Crystals that contain gallium: mean nearest-neighbour distance, effective hole mass and density

The table below lists the mean nearest-neighbour distance, effective hole mass and density of 10 crystals that contain gallium. All values were calculated with r2SCAN+D3(BJ) in VASP.

| crystal | structure | mean nearest-neighbour distance (Å) | hole mass (mₑ) | density (g/cm³) |
|---|---|---|---|---|
| AlGa2BN4 | Pmm2 | 1.689 | 1.48 | 4.0 |
| GaB7P8 | Pmm2 | 1.878 | 0.33 | 2.4 |
| Ga8Se5S3 | Cm | 2.384 | 0.39 | 4.6 |
| Ga4Se3S | P3m1 | 2.419 | 0.36 | 4.8 |
| GaSe | P6_3mc | 2.444 | 0.31 | 5.0 |
| Ga7InSe8 | P3m1 | 2.469 | 0.32 | 5.1 |
| Ga4TeSe3 | P3m1 | 2.470 | 0.29 | 5.1 |
| AlGa4SbAs4 | I-4m2 | 2.472 | 0.14 | 5.1 |
| Al2GaTl3TeSe5 | Cm | 2.502 | 0.26 | 6.1 |
| GaIn5Se6 | Cm | 2.594 | 0.23 | 5.4 |

Crystals with a higher density generally also had a larger mean nearest-neighbour distance. This did not hold for AlGa2BN4 and GaB7P8. The density of AlGa2BN4, 4.0 g/cm³, exceeded that of GaB7P8, 2.4 g/cm³, but the mean nearest-neighbour distance of AlGa2BN4 was smaller, at 1.689 Å against 1.878 Å. A mean density of 5.2 g/cm³ was found for the 7 crystals that contain selenium, and one of 3.8 g/cm³ for the rest.